**Comparing defect formation energy and density of states near the Fermi level among point defects in crystals that contain tellurium**

The following table gives calculated values for the defect formation energy and density of states near the Fermi level of 8 point defects in crystals that contain tellurium. The calculations were carried out in GPAW 26.7.0 with PBEsol.

```
crystal     crystal structure                                                      defect  defect formation energy (eV)  DOS within 0.4 eV of the Fermi level (states/eV per atom)
Ga2GeTe4                    –          Te vacancy (next to 6 Ga), sheet, cell of 27 atoms                         0.965                                                      0.286
InAgTeS                   R3m                         Ag-on-Te antisite, cell of 28 atoms                         0.900                                                      0.327
ScTaGe2Te2               P4mm                  Te vacancy (5-fold site), cell of 23 atoms                         2.320                                                      0.355
PdPtTe2Se2               P3m1                  Te vacancy (site 4 of 4), cell of 35 atoms                         1.260                                                      0.368
GaIn3Te4                 Pmmm                  Te vacancy (site 3 of 3), cell of 31 atoms                         1.545                                                      0.395
InTe                rock salt                            O interstitial, cell of 33 atoms                        −0.723                                                      0.410
ZrTi3P2Te4                  –  P vacancy (next to 4 Ti and 2 Zr), sheet, cell of 19 atoms                         3.948                                                      0.538
Pd2TeSe3                   Pc        Pd vacancy (next to 4 Se and 2 Te), cell of 23 atoms                         0.885                                                      0.573
```

We find no clear connection between density of states near the Fermi level and defect formation energy among these crystals. Averaged over the 3 crystals that contain indium, the defect formation energy comes to 0.574 eV, compared with 1.876 eV for the others. The defect formation energy ranges from −0.723 eV for the O interstitial in InTe to 3.948 eV for the P vacancy in ZrTi3P2Te4. The defect energies below are for neutral defects, with atoms exchanged with the pure elements.